### Calculated effective electron mass and effective hole mass for crystals that contain sulfur

This log entry collects the effective electron mass and effective hole mass of 18 crystals that contain sulfur, calculated at the mBJ level in VASP. No relaxation was part of these runs. The structures had already been relaxed with r2SCAN. The mean atomic mass follows from the formula alone and is not an output of the runs.

```
crystal              electron mass (mₑ)  mean atomic mass (u)  hole mass (mₑ)
Be4CdS5 (R3m)                     0.946                    31            0.84
K2Na2H4SeS3 (Cm)                  0.602                    25            1.52
MgZnGeS4 (Imma)                   0.539                    42            1.43
Ga2CdS4 (spinel)                  0.495                    54            0.83
NaBiSO (I4_1md)                   0.459                    70            0.37
Na2Bi2S3O (Imm2)                  0.452                    72            0.39
Sc2ZnS4 (spinel)                  0.422                    41            0.60
In2SeS (Pmn2_1)                   0.384                    85            0.69
Al2Cu2TeS3 (C2)                   0.321                    51            0.81
Ge2Bi2S5 (Cm)                     0.319                    80            0.51
Mg3Zn2CdS6 (Pm)                   0.303                    42            0.85
CdZnS2 (P3m1)                     0.297                    60            0.85
Zn4SeS3 (Pm)                      0.252                    55            0.59
Cd6SeS5 (P3m1)                    0.234                    76            0.63
Zn3Cd5Te2Se2S4 (Cm)               0.219                    81            0.46
Zn4Te2SeS (Pmm2)                  0.219                    78            0.37
Zn6Te5S (P31m)                    0.211                    89            0.39
Cd4TeSeS2 (Pm)                    0.208                    90            0.46
```

Looking down the effective electron mass column, the values run from 0.208 mₑ for Cd4TeSeS2 to 0.946 mₑ for Be4CdS5. As a rule, though with exceptions, the effective electron mass is smaller in crystals whose mean atomic mass is higher. Compared with Mg3Zn2CdS6, NaBiSO has a higher mean atomic mass, 70 u against 42 u, and nevertheless a larger effective electron mass, 0.459 mₑ against 0.303 mₑ. Those that contain tellurium, 5 in number, average an effective electron mass of 0.236 mₑ. For the other crystals the mean is 0.439 mₑ.